Mean nearest-neighbour distance, ionisation energy, electron affinity and minimum direct gap across films with (010) faces that contain oxygen

Let's start with the table. It has 11 films with (010) faces that contain oxygen, and the mean nearest-neighbour distance, ionisation energy, electron affinity and minimum direct gap for each come from calculations with PBEsol in Quantum ESPRESSO.

| crystal | crystal structure | film | mean nearest-neighbour distance (Å) | ionisation energy (eV) | electron affinity (eV) | minimum direct gap (eV) |
|---|---|---|---|---|---|---|
| SiGeO4(010) | P2_1/c | 8.6 Å | 1.763 | 8.448 | 5.43 | 3.0 |
| TaAlO4(010) | Pbcn | 5.6 Å | 1.803 | 7.572 | 3.12 | 4.5 |
| HfO2(010) | Pca2_1 | 15.0 Å | 2.057 | 7.110 | 3.42 | 3.7 |
| V2O5(010) | Pmmn | 11.6 Å | 1.692 | 6.659 | 5.44 | 1.7 |
| TaNbO5(010) | P2_1/m | 7.7 Å | 1.868 | 6.517 | 4.09 | 2.9 |
| HfTiO4(010) | P2_12_12 | 7.6 Å | 1.908 | 6.507 | 3.85 | 2.7 |
| ZrHfO4(010) | P2_1/m | 7.1 Å | 2.008 | 5.848 | 2.33 | 3.6 |
| AgBiO2(010) | C2/m | 7.1 Å | 2.055 | 4.941 | 3.20 | 1.7 |
| La2S2O(010) | Pnma | 6.1 Å | 2.485 | 4.867 | 2.85 | 2.0 |
| LaYO3(010) | C2/m | 5.7 Å | 2.225 | 3.856 | 1.45 | 2.5 |
| CsO(010) | Immm | 9.5 Å | 2.170 | 2.373 | 1.17 | 1.2 |

Among these crystals, TaAlO4(010) has the largest minimum direct gap, 4.5 eV, while CsO(010) has the smallest, 1.2 eV. Now compare minimum direct gap with ionisation energy: crystals with a larger minimum direct gap mostly have a higher ionisation energy too. Not every crystal fits, though. ZrHfO4(010) has a minimum direct gap of 3.6 eV against 1.7 eV for V2O5(010), but its ionisation energy, at 5.848 eV, is lower than the 6.659 eV of V2O5(010). The 3 crystals that contain hafnium have a mean minimum direct gap of 3.3 eV, and the rest have one of 2.4 eV.